# Point defects in crystals that contain zinc, calculated change in volume per atom and distance to the site's neighbours

This section collects change in volume per atom and distance to the site's neighbours for 17 point defects in crystals that contain zinc. All values are my own MACE-MPA-0 results from MACE 0.3.16.

```
crystal    crystal structure                      defect  change in volume (%)  mean distance to neighbours (Å)
Zn3TeO6                   R3                    16.7% Fe                   1.1                           2.0705
MgZn2O3                 P3m1                     8.33% N                   0.8                           1.9921
ZnSnP2                 I-42d  Ni-doped, cell of 40 atoms                  −2.4                           2.2327
Mg2ZnCdO4               C2/m                     6.25% N                   0.1                           2.1639
ZnSe             zinc blende  Cd-doped, cell of 54 atoms                   0.9                           2.6424
ZnTe             zinc blende                    6.25% Ga                  −0.3                           2.7014
Zn4SeS3                   Pm                    12.5% Ga                  −0.3                           2.3933
MgZnO2                  C2/m  Au-doped, cell of 24 atoms                   4.4                           2.3574
CaZn3O4                 Amm2                       25% N                   2.5                           2.0726
Zn2TeS                  P3m1                    6.25% Al                  −0.3                           2.6263
Mg5ZnSe6              P4/mmm  In-doped, cell of 48 atoms                   1.0                           2.8140
Zn5Cd3S8                P3m1                    4.17% Cl                   1.0                           2.7288
Mg5ZnO6                 Amm2  In-doped, cell of 48 atoms                   2.4                           2.1391
MgZnSe2               P6_3mc                    12.5% Sb                   1.5                           2.8458
Zn3N2                   Ia-3   C-doped, cell of 40 atoms                   0.3                           2.0953
ZnCdTe2                  R3m                       25% I                   9.2                           3.0693
BaZn2O3                 Immm                      10% In                   2.4                           2.1623
```

ZnCdTe2 with 25% I has the largest distance to the site's neighbours in the table, at 3.0693 Å, and MgZn2O3 with 8.33% N the smallest, at 1.9921 Å. There is no evident tendency linking change in volume per atom and distance to the site's neighbours among these entries. I find a mean distance to the site's neighbours of 2.1368 Å for the 7 crystals that contain oxygen and of 2.6149 Å for the remainder.